GPAW 26.7.0 was used with PBEsol+D3(BJ) to calculate the minimum direct gap and effective electron mass of 8 crystals that contain bismuth. The table gives the results. Before these calculations, the structures had been relaxed with r2SCAN+D3(BJ). The mean atomic mass is not a calculated result. It follows from the formula.

| crystal | structure | mean atomic mass (u) | minimum direct gap (eV) | electron mass (mₑ) |
|---|---|---|---|---|
| Bi3SbTe4S2 | Cm | 132.32 | 0.3 | 0.125 |
| CuBiSCl2 | Cmcm | 75.10 | 0.4 | 0.390 |
| BiTeI | P3m1 | 154.49 | 1.2 | 0.298 |
| Mg3Bi2S2Cl8 | C2/m | 55.91 | 2.0 | 0.934 |
| BiBr3 | C2/m | 112.17 | 2.6 | 0.623 |
| Cd3Bi2S2Cl8 | C2/m | 73.53 | 2.7 | 0.758 |
| Zn3Bi2S2Cl8 | C2/m | 64.12 | 2.7 | 0.701 |
| Hg3Bi2S2Cl8 | C2/m | 91.16 | 3.0 | 1.730 |

The effective electron mass ranges from 0.125 mₑ for Bi3SbTe4S2 to 1.730 mₑ for Hg3Bi2S2Cl8. In most pairs of crystals, the one with the larger minimum direct gap also has the larger effective electron mass. Zn3Bi2S2Cl8 and Mg3Bi2S2Cl8 break the tendency. With 2.7 eV, the minimum direct gap of Zn3Bi2S2Cl8 is larger than the 2.0 eV of Mg3Bi2S2Cl8. Its effective electron mass, 0.701 mₑ, is smaller than the 0.934 mₑ of Mg3Bi2S2Cl8.